# Data set on crystals that contain palladium: mean nearest-neighbour distance, maximum zone-centre phonon frequency without LO shift and minimum optical phonon frequency

For 7 crystals that contain palladium, the mean nearest-neighbour distance, maximum zone-centre phonon frequency without LO shift and minimum optical phonon frequency were computed with SevenNet-l3i5 using SevenNet, and the results are collected in the following table.

```
crystal,structure,mean nearest-neighbour distance (Å),"max. phonon at Γ, no LO shift (cm⁻¹)",min. optical phonon at Γ (cm⁻¹)
Co2NiPdSn4,P-3m1,2.585,228.6,69.59
VFeNi3Pd3,P-4m2,2.587,253.1,68.71
CoNiPd2,Cm,2.542,264.8,93.95
Ag2PdSn,Heusler,2.877,133.6,84.30
CoPd3Si4,P4mm,2.407,402.9,68.23
Co4Pd,Cmcm,2.414,290.9,104.59
Mn2Fe2Ni11Pd,Amm2,2.477,273.5,106.98
```

The lowest maximum zone-centre phonon frequency without LO shift was calculated for Ag2PdSn, 133.6 cm⁻¹, whereas CoPd3Si4 reaches the highest maximum zone-centre phonon frequency without LO shift in the set, 402.9 cm⁻¹. An inverse relation between mean nearest-neighbour distance and maximum zone-centre phonon frequency without LO shift is observed: a larger mean nearest-neighbour distance mostly goes with a lower maximum zone-centre phonon frequency without LO shift. This does not hold for VFeNi3Pd3 compared with Co2NiPdSn4. With a larger mean nearest-neighbour distance, 2.587 Å versus 2.585 Å, VFeNi3Pd3 nonetheless has a higher maximum zone-centre phonon frequency without LO shift, 253.1 cm⁻¹ versus 228.6 cm⁻¹. The mean maximum zone-centre phonon frequency without LO shift is 296.8 cm⁻¹ among the 4 crystals that contain cobalt and 220.1 cm⁻¹ among those that do not.